Overview of electron affinity, ionisation energy and band gap in films that contain indium

Each row below is one of 12 films that contain indium, with its electron affinity, ionisation energy and band gap as calculated by SIESTA using LDA. We started from structures that had been relaxed with PBEsol.

| crystal | crystal structure | film | electron affinity (eV) | ionisation energy (eV) | band gap (eV) |
|---|---|---|---|---|---|
| ScInO3(0001) | R-3 | 4.8 Å | 3.411 | 5.70 | 2.28 |
| In2AsP(110) | I-42d | 6.3 Å | 4.704 | 5.14 | 0.44 |
| Al3In2SbAs4(11-20) | R3m | 4.2 Å | 3.764 | 5.45 | 1.69 |
| AlGa2In2P5(11-20) | R3m | 4.0 Å | 3.753 | 5.62 | 1.87 |
| InF3(11-20) | R-3c | 5.4 Å | 6.562 | 9.79 | 3.23 |
| GaInO3(100) | C2/m | 12.7 Å | 5.292 | 6.99 | 1.70 |
| In3AsN2(100) | Imm2 | 7.5 Å | 4.497 | 5.13 | 0.64 |
| In5SbAs4(100) | I-4m2 | 8.8 Å | 4.159 | 4.86 | 0.71 |
| ScGa2InN4(11-20) | P3m1 | 8.4 Å | 3.707 | 5.07 | 1.37 |
| YInTeSe(11-20) | R3m | 6.3 Å | 3.349 | 4.47 | 1.12 |
| InCu3O2(0001) | R-3m | 13.0 Å | 4.233 | 4.55 | 0.32 |
| InTlS2(11-20) | P6_3/mmc | 9.6 Å | 4.223 | 4.79 | 0.57 |

Among the crystals in the table, InF3(11-20) has the highest ionisation energy at 9.79 eV, and YInTeSe(11-20) has the lowest at 4.47 eV. As a rule of thumb for this set, the larger the band gap, the higher the ionisation energy, with some exceptions. One exception is YInTeSe(11-20). Its band gap is larger than that of In2AsP(110) (1.12 eV against 0.44 eV), yet its ionisation energy is lower (4.47 eV against 5.14 eV).